### Films that contain chlorine: surface energy, ionisation energy and band gap

Each row gives the calculated surface energy, ionisation energy and band gap of one of 15 films that contain chlorine (PBE, VASP 6.6.1).

```
crystal,crystal structure,film,surface energy (J/m²),ionisation energy (eV),band gap (eV)
CsK3Cl4(11-20),R-3m,9.2 Å,0.21,5.7,4.286
Na5Br4Cl(100),I4/mmm,8.4 Å,0.25,6.0,3.627
CsCl(110),rock salt,17.5 Å,0.18,5.5,4.177
BaSrCl2F2(110),Imma,8.6 Å,0.36,6.5,5.104
Na3Ag2Cl5(100),C2/m,22.9 Å,0.37,6.6,2.359
TiBrCl(100),P4/nmm,6.9 Å,0.18,4.1,0.593
Li3AgBrCl3(100),I4mm,5.2 Å,0.10,6.4,3.237
CuAgCl2(11-20),P3m1,3.9 Å,0.03,5.1,1.419
Ag3BrCl2(100),Immm,8.0 Å,0.24,5.8,1.179
RbKCl2(110),P4/mmm,16.4 Å,0.10,6.1,4.759
CuCl(10-10),wurtzite,10.0 Å,-0.12,5.4,1.278
Na2BrCl(10-10),R-3m,10.8 Å,0.41,5.4,2.914
BaCl2(110),fluorite,10.3 Å,0.24,6.3,4.802
K2PdCl6(111),Fm-3m,23.0 Å,0.06,6.8,1.212
Li2ClF(11-20),P3m1,10.7 Å,-0.03,7.3,5.555
```

The surface energy ranges from -0.12 J/m² for CuCl(10-10) to 0.41 J/m² for Na2BrCl(10-10). The surface energy does not follow the band gap in any clear way here. For the 3 crystals that contain sodium, the surface energy averages 0.34 J/m². For the others it averages 0.13 J/m².